Calculations with PBE0 in VASP supplied the mean nearest-neighbour distance, density and minimum direct gap for the 15 crystals of four elements listed here.

```
crystal     structure  mean nearest-neighbour distance (Å)  density (g/cm³)  minimum direct gap (eV)
MgSnPbS3         P3m1                               2.7905            5.402                      1.5
In4GeSb2Se      I-42m                               2.6941            5.504                      0.8
Al4GeSb2Se      I-42m                               2.5263            3.945                      2.0
Ga4GeSb2Se      I-42m                               2.5216            5.298                      1.2
NaMg2AlSe4      I-42m                               2.4917            3.260                      4.2
LiMg2AlSe4      I-42m                               2.4599            3.343                      4.5
KMg2GaS4        I-42m                               2.4192            2.533                      4.5
Mg2ScCuS4       I-42m                               2.3988            2.696                      4.2
Mg2InCuS4       I-42m                               2.3983            3.335                      3.2
Mg2GaAgS4       I-42m                               2.3601            3.323                      4.0
Mg2GaAuS4       I-42m                               2.3540            4.211                      3.3
LiMg2GaS4       I-42m                               2.3463            2.460                      5.1
Na2AlBSe4         I-4                               2.3213            3.620                      4.4
Mg2AlCuS4       I-42m                               2.3198            2.690                      4.2
SrGaSiH          P3m1                               2.1057            4.132                      2.4
```

Among these crystals, In4GeSb2Se has the highest density, at 5.504 g/cm³, and LiMg2GaS4 the lowest, at 2.460 g/cm³. A larger minimum direct gap usually goes along with a lower density, although the pattern is not strict.

The trend fails for LiMg2AlSe4 against Mg2ScCuS4: LiMg2AlSe4 leads in minimum direct gap (4.5 eV against 4.2 eV), but its density is higher (3.343 g/cm³ against 2.696 g/cm³). Replacing one element by its heavier neighbours in the same group raises the density each time: Al4GeSb2Se 3.945 g/cm³, Ga4GeSb2Se 5.298 g/cm³, In4GeSb2Se 5.504 g/cm³.